The volume per atom and density below are computed values. We got them with optB86b-vdW in VASP, for 9 crystals of four elements. The mean atomic mass isn't a calculated result. It follows straight from the formula.

| crystal | mean atomic mass (u) | volume per atom (Å³) | density (g/cm³) |
|---|---|---|---|
| MgSi2GeN4 (I-4) | 26.1 | 11.5 | 3.77 |
| Li2ScRhO4 (P-3m1) | 28.2 | 12.2 | 3.85 |
| Zr2SiGeO8 (Cmm2) | 34.3 | 10.8 | 5.27 |
| MgZr2N3Cl (P4/mmm) | 40.6 | 13.7 | 4.91 |
| NbFeSe2S2 (P-6m2) | 61.8 | 18.8 | 5.45 |
| VWSi2Ge2 (P4/mmm) | 72.7 | 14.1 | 8.53 |
| Y4Te4SeS (Imm2) | 97.7 | 34.3 | 4.73 |
| MgCd5Te3Se3 (P3m1) | 100.5 | 31.6 | 5.28 |
| ZrHfRe2Si2 (Amm2) | 116.4 | 15.9 | 12.18 |

For the volume per atom, the two ends are Y4Te4SeS at 34.3 Å³ and Zr2SiGeO8 at 10.8 Å³. Now compare the mean atomic mass with the volume per atom. A higher mean atomic mass mostly comes with a larger volume per atom. The trend isn't perfect. Compare ZrHfRe2Si2 with Y4Te4SeS. Mean atomic mass: 116.4 u and 97.7 u. Volume per atom: 15.9 Å³ and 34.3 Å³. So ZrHfRe2Si2 has the higher mean atomic mass, but its volume per atom is smaller. Average the volume per atom over the 3 crystals that contain selenium. You get 28.2 Å³. Over the rest, 13.0 Å³. A caveat. Not all of these crystals may be makeable. This kind of calculation does not say. Some are known only on paper.